Density of states near the Fermi level and work function of films that contain germanium

Calculated density of states near the Fermi level and work function for 13 films that contain germanium (LDA, VASP 6.6.1). These calculations use geometries relaxed earlier with PBEsol.

| crystal | crystal structure | film | DOS within 0.2 eV of the Fermi level (states/eV per atom) | work function (eV) |
|---|---|---|---|---|
| Si5Ge4C(11-20) | R3m | 7.5 Å | 0.26 | 5.0 |
| Si3Ge3PbC(010) | Cm | 11.5 Å | 0.30 | 4.6 |
| Rh2SiGe(010) | Pmc2_1 | 19.3 Å | 0.35 | 4.9 |
| TiPt4Si2Ge(100) | – | 7 Å, Ti at the surface | 0.43 | 4.6 |
| IrGe(001) | – | 9 Å, Ge at the surface | 0.44 | 4.8 |
| HfTiSi2Ge2(110) | F222 | 8.6 Å | 0.54 | 4.3 |
| ZrTiSi2Ge2(110) | F222 | 4.3 Å | 0.54 | 4.5 |
| CoRuSiGe(100) | P2_1 | 13.9 Å | 0.62 | 4.6 |
| Cu2GeSe4(101) | I-42m | 9.5 Å | 0.63 | 5.6 |
| RuGe2(111) | – | 14 Å, Ge at the surface | 0.64 | 4.9 |
| MnGe(001) | P2_13 | 7.0 Å | 0.80 | 4.6 |
| AuRuGe2(100) | Pmn2_1 | 3.7 Å | 0.86 | 4.9 |
| Mn2Co2SiGe(11-20) | P-6m2 | 7.9 Å | 1.00 | 5.0 |

Between the work function and the density of states near the Fermi level there is no clear connection in this set.